Calculated longitudinal speed of sound, shear modulus and elastic constant C13 for crystals of space group R3m that contain oxygen

We calculated longitudinal speed of sound, shear modulus and elastic constant C13 for 17 crystals of space group R3m that contain oxygen with PET-OMat-S, running UPET 0.3.1. The values follow.

| crystal | longitudinal speed of sound (km/s) | shear modulus (GPa) | C13 (GPa) |
|---|---|---|---|
| CaCdFe4O8 | 6.44 | 48 | 94.02 |
| CaMgFe4O8 | 7.46 | 68 | 85.00 |
| LuFeNiO4 | 5.71 | 54 | 107.83 |
| LaZnFeO4 | 5.79 | 43 | 111.21 |
| ZnCdO2 | 4.84 | 28 | 76.73 |
| Sr3VMnO8 | 5.19 | 31 | 56.92 |
| Li2VCo3O8 | 6.84 | 68 | 72.36 |
| CaFe4HgO8 | 5.83 | 50 | 82.79 |
| MgCoO2 | 6.70 | 43 | 71.09 |
| Li2V3MnO8 | 6.43 | 34 | 62.25 |
| CuPtSeO | 4.09 | 37 | 101.61 |
| Li2MnCo3O8 | 6.48 | 57 | 57.33 |
| Na2Ta3MnO8 | 4.74 | 33 | 67.21 |
| AlInCdO4 | 5.84 | 43 | 114.03 |
| FeSbO3 | 4.40 | 22 | 21.53 |
| ZrHf2Ge2O10 | 6.31 | 70 | 201.49 |
| VGa3O7 | 6.57 | 50 | 102.12 |

The shear modulus is highest for ZrHf2Ge2O10 and lowest for FeSbO3. Where the shear modulus is higher, the longitudinal speed of sound is mostly higher too. The tendency fails for LuFeNiO4 and MgCoO2: shear modulus 54 GPa against 43 GPa, longitudinal speed of sound 5.71 km/s against 6.70 km/s. The crystal with the higher shear modulus, LuFeNiO4, has the lower longitudinal speed of sound. Not all of these crystals are necessarily possible to make, which these calculations cannot show, and some exist only on paper.